The table below lists the band gap, volume per atom, density and formation energy of 18 crystals that contain oxygen, calculated with PBE in SIESTA.

| crystal | structure | band gap (eV) | volume per atom (Å³) | density (g/cm³) | formation energy (eV/atom) |
|---|---|---|---|---|---|
| ZrHfO4 | R-3m | 3.36 | 11.1 | 8.31 | -3.4621 |
| Ba2SnO4 | Pbam | 1.82 | 17.5 | 6.19 | -2.3840 |
| KLaCrO4 | Cmcm | 0.00 | 13.3 | 5.23 | -2.4646 |
| BaAg2O2 | P-3m1 | 0.00 | 17.7 | 7.22 | -1.0958 |
| Zr3HfO8 | Pmm2 | 4.03 | 11.5 | 6.96 | -3.4851 |
| Li2O | Pn-3m | 2.58 | 12.6 | 1.32 | -1.5942 |
| LiNbWO6 | R3 | 2.66 | 12.1 | 5.77 | -2.4171 |
| TiTa2VO8 | Imm2 | 0.00 | 11.4 | 7.16 | -2.8931 |
| BaTi2PbO6 | P4/mmm | 1.80 | 12.8 | 6.95 | -2.8147 |
| Li2ZrO3 | C2/c | 3.84 | 10.4 | 4.06 | -2.8184 |
| Ba2SrHf3O9 | P-3m1 | 3.55 | 14.7 | 7.87 | -3.5346 |
| VGaO4 | Cmmm | 0.42 | 10.3 | 4.96 | -2.0584 |
| CdCuO2 | P-4m2 | 0.00 | 12.2 | 7.08 | -0.8588 |
| InCd2O | Cmcm | 0.00 | 19.5 | 7.57 | -0.4817 |
| CaCd2PbO4 | P4/mmm | 0.00 | 15.9 | 7.02 | -1.3212 |
| FeCo2O4 | spinel | 0.00 | 9.7 | 5.82 | -1.1253 |
| V2RuWO10 | Pmn2_1 | 0.00 | 15.8 | 4.12 | -1.9270 |
| YGaO3 | P3m1 | 1.10 | 13.1 | 5.22 | -2.6667 |

With almost equal formation energies (-2.8147 eV/atom and -2.8184 eV/atom), BaTi2PbO6 and Li2ZrO3 still came out with clearly different band gaps, 1.80 eV and 3.84 eV. As a tendency, a higher formation energy went with a smaller band gap in this table. The trend did not hold for Li2O and TiTa2VO8: Li2O had the higher formation energy (-1.5942 eV/atom, against -2.8931 eV/atom for TiTa2VO8), but its band gap, 2.58 eV, was larger than that of TiTa2VO8, 0.00 eV. Averaged over the 3 crystals that contain zirconium, the band gap was 3.74 eV. For the remaining crystals the mean was 0.93 eV.

PBE typically overestimates volumes slightly, so its densities are slightly low. The calculations did not establish that every crystal here can be made. Several are so far only on paper.